### Computed values: shear modulus, Debye temperature and volume per atom of crystals that contain hafnium

The table covers 11 crystals that contain hafnium. Its columns give the shear modulus, Debye temperature and volume per atom, computed with CHGNet 0.3.0 in the chgnet package.

```
crystal              shear modulus (GPa)  elastic Debye temperature (K)  volume per atom (Å³)
Hf3WO8 (P1)                         52.6                            339                11.870
HfTi2TaO8 (Cmmm)                    62.8                            444                11.608
Hf2WSiO8 (P2)                       59.5                            394                11.197
Hf2SiPbO8 (P2)                      75.9                            439                11.599
HfZn2 (cubic Laves)                 19.1                            180                16.599
HfWSi2O8 (Pm)                       78.1                            500                10.177
ZrHfNbMoO8 (P2)                     23.4                            282                14.205
HfCo (CsCl type)                    16.8                            157                15.787
HfRh3B (Pm-3m)                      40.8                            261                14.067
BaCaHf2O6 (Pmm2)                    62.9                            403                14.495
Hf2TiTaO8 (P2)                      26.0                            267                13.473
```

Crystals with a higher shear modulus tend to have a higher Debye temperature as well. The rule is not strict. Compare HfRh3B and ZrHfNbMoO8. HfRh3B has the higher shear modulus, 40.8 GPa against 23.4 GPa. But its Debye temperature, 261 K, is lower than the 282 K of ZrHfNbMoO8. Of all the crystals here, HfWSi2O8 has the highest Debye temperature: 500 K. At the other end sits HfCo, with 157 K. Take the averages. The 8 crystals that contain oxygen come to 384 K in Debye temperature, and the rest to 199 K.